**Crystals with the rutile structure that contain fluorine: band gap and lattice parameter a**

In VASP 6.6.1, with r2SCAN, the band gap and lattice parameter a were calculated for 10 crystals with the rutile structure that contain fluorine, and the table reports the results. From the formula alone follows the mean atomic mass, which is therefore not a calculated quantity.

| crystal | mean atomic mass (u) | band gap (eV) | a (Å) |
|---|---|---|---|
| PtF2 | 77.7 | 0.000 | 4.68 |
| PdF2 | 48.1 | 0.000 | 4.76 |
| FeF2 | 31.3 | 1.222 | 4.65 |
| CoF2 | 32.3 | 1.734 | 4.66 |
| NiF2 | 32.2 | 2.991 | 4.64 |
| MnF2 | 31.0 | 3.013 | 4.87 |
| CdF2 | 50.1 | 3.518 | 5.12 |
| ZnF2 | 34.5 | 4.199 | 4.71 |
| CaF2 | 26.0 | 7.549 | 5.17 |
| MgF2 | 20.8 | 8.106 | 4.60 |

The lattice parameter a gives no clear indication of the mean atomic mass here. For NiF2 4.64 Å, PdF2 4.76 Å, PtF2 4.68 Å, which differ only in one element taken further down its group, the lattice parameter a shows no steady trend.